Crystals of three elements and their volume per atom and formation energy

For 10 crystals of three elements we calculated the volume per atom and formation energy with PET-OMat-S in UPET, and the table collects those values. The mean atomic mass is set by the formula alone, and the calculations don't enter into it.

| crystal | mean atomic mass (u) | volume per atom (Å³) | formation energy (eV/atom) |
|---|---|---|---|
| LiVS2 (C2/m) | 31 | 14.769 | -1.103 |
| LaFe2P2 (I4/mmm) | 63 | 15.885 | -1.012 |
| LaNi2Si2 (I4/mmm) | 62 | 16.341 | -0.781 |
| Ba3SiSe (P3m1) | 104 | 41.429 | -0.757 |
| V6PN2 (P-31m) | 41 | 12.037 | -0.715 |
| HfVSi2 (R-3m) | 71 | 15.729 | -0.340 |
| OsAsP (P2_12_12) | 99 | 16.215 | -0.324 |
| Tl4Se3S (Fmm2) | 136 | 29.772 | -0.268 |
| Mn6FeNi7 (P4/mmm) | 57 | 12.221 | -0.046 |
| CuAgPt (half-Heusler) | 122 | 17.051 | 0.242 |

There's a tendency here. Where the mean atomic mass is higher, the volume per atom is usually larger as well. If you compare HfVSi2 with LaNi2Si2, it goes against the trend. HfVSi2 has the higher mean atomic mass (71 u against 62 u), and still its volume per atom (15.729 Å³) is smaller than that of LaNi2Si2 (16.341 Å³). The volume per atom spans from 12.037 Å³ for V6PN2 up to 41.429 Å³ for Ba3SiSe.